## Results for crystals that contain arsenic: volume per atom and density

For 13 crystals that contain arsenic we calculated the volume per atom and density with r2SCAN in the unnamed plane-wave code, and the results are in the table below. The mean atomic mass in the table comes straight from the formula, not from the calculations.

```
crystal         structure  mean atomic mass (u)  volume per atom (Å³)  density (g/cm³)
GaAlAs2               R3m                 61.64                22.826              4.5
Ge2SnPbAs2P2           Cm                 85.37                21.994              6.4
Al2GaAsN2            Imm2                 37.77                13.794              4.5
In5SbAsP3             R3m                 86.37                28.076              5.1
Ga2InSbAs2           Imm2                 87.64                26.523              5.5
AlGa6In5Sb9As3         Cm                 97.50                29.814              5.4
Zn6As3P              R-3m                 64.80                19.539              5.5
Nb3V3As2              R32                 72.67                15.014              8.0
Cd2Sn2AsP3           Fmm2                 78.76                26.133              5.0
Ni2AsBr             P-4m2                 68.05                18.494              6.1
In5As3N2              R3m                 82.69                22.909              6.0
AlGa2InAs4          P-42m                 72.62                24.133              5.0
RbHg2AsSe           I-4m2                128.11                34.155              6.2
```

On the whole, the volume per atom and the mean atomic mass go up together: a larger volume per atom tends to come with a higher mean atomic mass. The trend breaks for GaAlAs2 and Nb3V3As2. GaAlAs2 has a volume per atom of 22.826 Å³ and Nb3V3As2 one of 15.014 Å³, yet the mean atomic mass is 61.64 u for GaAlAs2 and 72.67 u for Nb3V3As2, so lower for GaAlAs2.

Crystals that contain antimony (3 of them) have a mean volume per atom of 28.138 Å³, compared with 21.899 Å³ for the others. Of all crystals in the table, RbHg2AsSe has the largest volume per atom (34.155 Å³) and Al2GaAsN2 the smallest volume per atom (13.794 Å³).